## Calculated elastic constant C13, elastic constant C12 and elastic constant C33 for crystals that contain indium

Calculations with PET-OMat-S in UPET 0.3.1 supplied the elastic constant C13, elastic constant C12 and elastic constant C33 shown for the 18 crystals that contain indium in this table. Mean atomic masses are listed for reference. They follow from the formulas rather than from the calculations.

| crystal | mean atomic mass (u) | C13 (GPa) | C12 (GPa) | C33 (GPa) |
|---|---|---|---|---|
| Ga4In2Sb3As3 (P3m1) | 91.5 | 23 | 31 | 98.53 |
| Al4GaInSb6 (P3m1) | 85.3 | 23 | 28 | 91.52 |
| GaInTe3 (P6_3/mmc) | 113.5 | 25 | 47 | 52.74 |
| AlInP2 (P3m1) | 50.9 | 34 | 47 | 145.17 |
| In4BAs2P3 (R3m) | 71.3 | 36 | 66 | 131.69 |
| AlInSbN (R3m) | 69.4 | 37 | 53 | 131.93 |
| In4NiAg (P4/mmm) | 104.3 | 38 | 37 | 73.86 |
| Al3In2P5 (R3m) | 46.5 | 38 | 46 | 144.44 |
| ScIn3C3 (P-6m2) | 60.8 | 39 | 90 | 112.68 |
| In2TlP3 (I-4m2) | 87.8 | 42 | 22 | 75.71 |
| ScVInC (P-6m2) | 55.7 | 49 | 69 | 195.64 |
| In2Ni3Cu (P-6m2) | 78.2 | 53 | 202 | 252.40 |
| Al2In2CoAu (R-3m) | 89.9 | 56 | 45 | 92.77 |
| In3Ag5Au4 (P3m1) | 139.3 | 61 | 78 | 143.52 |
| Al2InSb2N (I-4m2) | 71.1 | 62 | 72 | 70.98 |
| YScInN3 (P3m1) | 48.5 | 81 | 99 | 306.15 |
| AlInB4N6 (P3m1) | 22.4 | 112 | 120 | 671.87 |
| Al2GaInN4 (P-42m) | 36.8 | 125 | 121 | 237.23 |

The elastic constant C12 ranges from 22 GPa for In2TlP3 to 202 GPa for In2Ni3Cu. The elastic constant C12 and the elastic constant C13 move largely in step, and a higher elastic constant C13 is found mostly among the crystals whose elastic constant C12 is higher. Compare GaInTe3 with In2TlP3. The former has the higher elastic constant C12, 47 GPa against 22 GPa, but its elastic constant C13 is lower, 25 GPa against 42 GPa.